### Comparing crystals that contain magnesium by density and mean nearest-neighbour distance

The table below lists the density and mean nearest-neighbour distance of 16 crystals that contain magnesium, all calculated with PET-OMat-S in UPET.

| crystal | density (g/cm³) | mean nearest-neighbour distance (Å) |
|---|---|---|
| MgCN2 (R-3m) | 2.4 | 1.48 |
| MgC6 (P6/mmm) | 1.3 | 1.81 |
| MgTi2O5 (Cmcm) | 3.6 | 1.90 |
| MgGeO3 (Cmcm) | 5.1 | 1.96 |
| Mg2CdO3 (P3m1) | 4.2 | 2.02 |
| Mg5CdSe6 (Cm) | 3.6 | 2.60 |
| Mg5TeSe4 (I-4m2) | 3.3 | 2.63 |
| MgCdHg3Se5 (Imm2) | 6.3 | 2.67 |
| Mg6TeSe5 (C2/m) | 4.2 | 2.73 |
| MgSc2V2Cd (Cmmm) | 4.6 | 2.81 |
| Li2Mg3Au (P-3m1) | 4.3 | 2.81 |
| Mg2HgTe3 (I-4m2) | 5.0 | 2.83 |
| Mg5Ag3 (Amm2) | 4.7 | 2.85 |
| BaMg2Sb2 (Cmc2_1) | 4.5 | 3.01 |
| Mg2InSn (Cmmm) | 4.9 | 3.19 |
| LaMgHg2 (Heusler) | 9.1 | 3.22 |

No crystal in the table exceeds the density of LaMgHg2, at 9.1 g/cm³, and none falls below that of MgC6, at 1.3 g/cm³. Here density and mean nearest-neighbour distance go hand in hand. Where the density is higher, the mean nearest-neighbour distance is usually larger too. Not every crystal fits. MgGeO3 has a density of 5.1 g/cm³ and Li2Mg3Au one of 4.3 g/cm³, so the density of MgGeO3 is higher. Yet the mean nearest-neighbour distance of MgGeO3 is smaller: 1.96 Å against 2.81 Å. MgCdHg3Se5 and BaMg2Sb2 break the pattern too: MgCdHg3Se5 has the higher density (6.3 g/cm³ against 4.5 g/cm³), yet its mean nearest-neighbour distance is smaller than that of BaMg2Sb2 (2.67 Å against 3.01 Å). The density barely differs between MgGeO3 (5.1 g/cm³) and Mg2HgTe3 (5.0 g/cm³), but the mean nearest-neighbour distance clearly does, at 1.96 Å and 2.83 Å. Averaged over the 3 crystals that contain mercury, the density is 6.8 g/cm³. Averaged over all the others, it is 3.9 g/cm³.